The table below lists the maximum shift of a host atom, defect formation energy and outward shift of the neighbours of 17 lead vacancies, all calculated with PET-MAD-S 1.6 in UPET.

```
crystal     crystal structure                                                                  defect  max. shift of a host atom (Å)  defect formation energy (eV)  mean outward shift of neighbours (Å)
MgPb2SeS2                Immm                                            Pb vacancy, cell of 29 atoms                           0.14                         1.941                                  0.07
Pb2SeS                   R-3m                                            Pb vacancy, cell of 27 atoms                           0.20                         1.749                                  0.14
Si2Pb3C3                    –                       Pb vacancy (next to 3 C), sheet, cell of 31 atoms                           0.33                         0.785                                 -0.03
CdPbSe2                  R-3m                                            Pb vacancy, cell of 27 atoms                           0.13                         1.892                                  0.11
Pb3TeSe2                 P2/m                              Pb vacancy (site 4 of 4), cell of 23 atoms                           0.19                         1.468                                  0.09
PbS                 rock salt                                            Pb vacancy, cell of 31 atoms                           0.08                         2.117                                  0.07
SnPb4TeSe4                R3m                              Pb vacancy (site 1 of 4), cell of 29 atoms                           0.13                         1.118                                  0.07
SnPb              zinc blende                                            Pb vacancy, cell of 31 atoms                           0.68                         1.585                                 -0.68
PbTiO3                   P4mm                                            Pb vacancy, cell of 29 atoms                           0.59                         4.487                                  0.21
SrCa3Pb12               Im-3m                                            Pb vacancy, cell of 31 atoms                           0.08                         0.706                                 -0.06
AgPb                CsCl type                                            Pb vacancy, cell of 31 atoms                           0.64                         0.360                                 -0.64
Pb3TeSeS                 P3m1                     Pb vacancy (next to 3 S and 3 Se), cell of 23 atoms                           0.20                         1.731                                  0.15
CdPbTeSe                  R3m  Pb vacancy, −0.5% biaxial strain in the (0001) plane, cell of 27 atoms                           0.19                         1.573                                  0.13
Na2CdPb                 F-43m                                            Pb vacancy, cell of 31 atoms                           0.35                         1.557                                 -0.18
Sn2Pb3SeS4                 Cm                              Pb vacancy (site 2 of 3), cell of 29 atoms                           0.24                         1.134                                  0.17
SnPb4Se5                 R-3m                              Pb vacancy (site 2 of 2), cell of 29 atoms                           0.16                         1.308                                  0.11
SiGe2Pb                   R3m                                            Pb vacancy, cell of 27 atoms                           0.78                         1.005                                 -0.59
```

We see no clear connection between the maximum shift of a host atom and the outward shift of the neighbours across these crystals. All defects here are neutral. Their energies are for atoms exchanged with the pure elements.